Calculated band gaps of crystals of space group P-4m2

This table gives band gaps for 8 crystals of space group P-4m2. The values are not measured. They were calculated with PBE, using Quantum ESPRESSO. Before these calculations, the structures had been relaxed with PBEsol, which is a different method. Only the mean atomic mass does not come from the calculations. It is computed from the formula.

```
crystal      band gap (eV)  mean atomic mass (u)
La2CuPdSb4             0.0                116.85
Ni2CuAg3Sn2            0.0                 92.75
Si3Pb                  0.0                 72.86
AlIn3P4                1.2                 61.92
Al2SbP                 0.6                 51.67
Si3Sn                  0.2                 50.74
Si3Ge                  0.4                 39.22
GaAlN2                 2.9                 31.18
```

Crystals with a larger band gap mostly have a lower mean atomic mass. This is a tendency, not a strict rule. The tendency does not hold for AlIn3P4 and Si3Sn. For AlIn3P4, the band gap is 1.2 eV and the mean atomic mass is 61.92 u. For Si3Sn, they are 0.2 eV and 50.74 u. So AlIn3P4 has the larger band gap but the higher mean atomic mass.